Below are 13 point defects in crystals that contain aluminium. For each one the table gives the defect formation energy and maximum gap near the Fermi level, as calculated with PBEsol in SIESTA.

```
crystal	crystal structure	defect	defect formation energy (eV)	max. gap near the Fermi level (eV)
Al5InN6	P3m1	Al-on-In antisite, cell of 48 atoms	-3.927	2.2
Sc2AlInN4	P3m1	Sc-on-Al antisite, cell of 32 atoms	-1.523	1.9
AlInAsP	Cc	As-on-P antisite, cell of 32 atoms	0.164	1.4
ScAl3O6	P-3m1	Al-on-Sc antisite, cell of 40 atoms	1.660	3.5
AlGa2As3	Imm2	As-on-Ga antisite, cell of 30 atoms	2.085	0.5
ScAlIn2N4	Cmmm	In-on-Al antisite, cell of 32 atoms	2.539	1.1
Al3GaO6	Cm	Ga-on-Al antisite (site 3 of 3), cell of 30 atoms	2.777	3.6
AlP	Imm2	P vacancy, −1% biaxial strain in the (110) plane, cell of 31 atoms	2.853	1.1
GaAl3As4	R3m	Al vacancy (site 3 of 3), −2% biaxial strain in the (0001) plane, cell of 31 atoms	3.556	0.9
AlAuO2	P6_3/mmc	O vacancy, cell of 31 atoms	4.056	1.2
ScAl2GaO6	R3	Ga-on-Sc antisite, cell of 40 atoms	4.324	4.3
AlIn2N3	Cmc2_1	Al interstitial, cell of 37 atoms	4.649	0.7
MgZnAl4O8	F-43m	O vacancy (next to 3 Al and 1 Mg), cell of 27 atoms	6.771	2.4
```

Knowing the defect formation energy of a crystal in this set tells you little about its maximum gap near the Fermi level. All defects are neutral, and their energies refer to atoms exchanged with the pure elements.